**Computed densities of states near the Fermi level for crystals of two elements**

The following table contains calculated values of the densities of states near the Fermi level for 8 crystals of two elements. The calculations were performed in VASP with revTPSS. All crystal structures had been relaxed with PBEsol before the present calculations were made. The mean atomic mass is not a calculated result. It follows directly from the chemical formula.

\begin{tabular}{lrrr}
\hline
crystal & structure & DOS within 0.2 eV of the Fermi level (states/eV per atom) & mean atomic mass (u) \\
\hline
Fe2Si & P6\_3/mmc & 0.845 & 46.59 \\
ZrN & NiAs type & 0.264 & 52.62 \\
YP & rock salt & 0.109 & 59.94 \\
Zn7Mo & Fm-3m & 0.288 & 69.20 \\
Mn2Sb & P4/nmm & 0.822 & 77.21 \\
HfN & NiAs type & 0.254 & 96.25 \\
WMo6 & R-3 & 0.594 & 108.51 \\
W2N & I4\_1/amd & 0.570 & 127.23 \\
\hline
\end{tabular}

Within this set of crystals, the density of states near the Fermi level shows no evident dependence on the mean atomic mass. The density of states near the Fermi level ranges from 0.109 states/eV per atom for YP to 0.845 states/eV per atom for Fe2Si.